**Calculated effective hole mass, minimum direct gap and effective electron mass of crystals that contain aluminium**

Set: 8 crystals that contain aluminium. Quantities: effective hole mass, minimum direct gap and effective electron mass. Source: PBE+D3(BJ) calculations in Quantum ESPRESSO. The crystal structures were relaxed beforehand with PBE. The mean atomic mass was not computed in these runs. It is set by the composition.

```
crystal    structure  hole mass (mₑ)  minimum direct gap (eV)  mean atomic mass (u)  electron mass (mₑ)
LiAlO2          R-3m           1.834                    6.312                    16                0.51
Al2GaN3         Immm           0.720                    2.634                    28                0.37
Al2BN3          Immm           0.591                    3.437                    18                0.73
AlGaCu2S4        I-4           0.520                    1.014                    44                0.17
Al5P4N          Imm2           0.443                    0.610                    27                0.45
GaAlP2          P3m1           0.311                    1.645                    40                0.36
AlB5P6            Cm           0.306                    1.433                    22                0.32
Al2AsP           R3m           0.275                    2.084                    40                0.33
```

- Top of the range in effective electron mass: Al2BN3, 0.73 mₑ. Bottom: AlGaCu2S4, 0.17 mₑ.
- A higher mean atomic mass usually goes with a smaller effective electron mass in this table.
- Al2GaN3 goes against this. Its mean atomic mass is higher than that of AlB5P6 (28 u against 22 u). Yet its effective electron mass is larger (0.37 mₑ against 0.32 mₑ).
- Group 1: the 3 crystals that contain nitrogen, mean effective electron mass 0.52 mₑ. Group 2: all others, mean effective electron mass 0.34 mₑ.